Films with (010) faces: surface energy and work function

We report here the surface energy and work function of 8 films with (010) faces, as calculated at the PBEsol level in GPAW 26.7.0 with local orbitals.

| crystal | crystal structure | film | surface energy (J/m²) | work function (eV) |
|---|---|---|---|---|
| Pt2SiGe(010) | P2_1/m | 7.3 Å | 1.625 | 4.86 |
| IrBi2(010) | P2_1/c | 3.4 Å | 0.930 | 4.24 |
| Ti2SiGe(010) | C2/m | 5.5 Å | 1.825 | 4.12 |
| Ga3SbAs2(010) | Imm2 | 6.2 Å | 0.725 | 4.62 |
| In2SbAs(010) | Cm | 5.7 Å | 0.363 | 4.37 |
| RuWP2(010) | Pmn2_1 | 5.8 Å | 2.483 | 4.76 |
| ZrHfIn2(010) | P2_1/m | 4.1 Å | 1.444 | 4.09 |
| PtSi(010) | Pnma | 9.0 Å | 1.817 | 5.06 |

PtSi(010) shows the largest work function (5.06 eV) and ZrHfIn2(010) the smallest (4.09 eV). Within this set, the surface energy does not vary with the work function in any systematic way.